Calculated maximum atomic spin moment, distance to the site's neighbours, change in volume per atom and maximum gap near the Fermi level for point defects in crystals that contain strontium

The table below lists the maximum atomic spin moment, distance to the site's neighbours, change in volume per atom and maximum gap near the Fermi level of 10 point defects in crystals that contain strontium. All values were calculated with r2SCAN in VASP 6.6.1.

| crystal | crystal structure | defect | max. spin moment of an atom (μB) | mean distance to neighbours (Å) | change in volume (%) | max. gap near the Fermi level (eV) |
|---|---|---|---|---|---|---|
| Ba2SrTi3O9 | Amm2 | Fe-doped, cell of 30 atoms | 3.3 | 1.98 | -0.649 | 0.581 |
| Sr2PdO3 | Immm | N-doped, cell of 30 atoms | 0.5 | 1.94 | 0.585 | 0.410 |
| SrSnO3 | R-3 | In-doped, cell of 30 atoms | 0.1 | 2.17 | 0.753 | 3.222 |
| SrClF | P4/nmm | S-doped, cell of 24 atoms | 0.5 | 3.28 | 0.798 | 4.096 |
| Sr3P2O8 | R-3m | 3.12% F | 0.3 | 2.22 | 1.313 | 2.598 |
| SrCl2 | fluorite | 6.25% Se | 0.5 | 3.10 | 1.382 | 4.640 |
| Sr2MnO4 | I4/mmm | Ga-doped, cell of 28 atoms | 2.7 | 1.97 | 1.431 | 1.232 |
| Sr2ZrTiO6 | I4/m | 16.7% N | 0.6 | 2.09 | 2.102 | 1.608 |
| SrO | rock salt | Si-doped, cell of 32 atoms | 0.5 | 2.85 | 5.474 | 1.153 |
| SrF2 | fluorite | S-doped, cell of 24 atoms | 0.5 | 2.72 | 6.118 | 5.120 |

Looking at the distance to the site's neighbours, the two ends of the range are S-doped SrClF with 3.28 Å and N-doped Sr2PdO3 with 1.94 Å. There is a general tendency for the distance to the site's neighbours and the maximum gap near the Fermi level to rise together, so a larger distance to the site's neighbours usually comes with a larger maximum gap near the Fermi level. Si-doped SrO departs from this tendency: its distance to the site's neighbours is larger than that of In-doped SrSnO3 (2.85 Å against 2.17 Å), yet its maximum gap near the Fermi level is smaller (1.153 eV against 3.222 eV). The mean distance to the site's neighbours is 2.17 Å for the 7 crystals that contain oxygen and 3.03 Å for the others.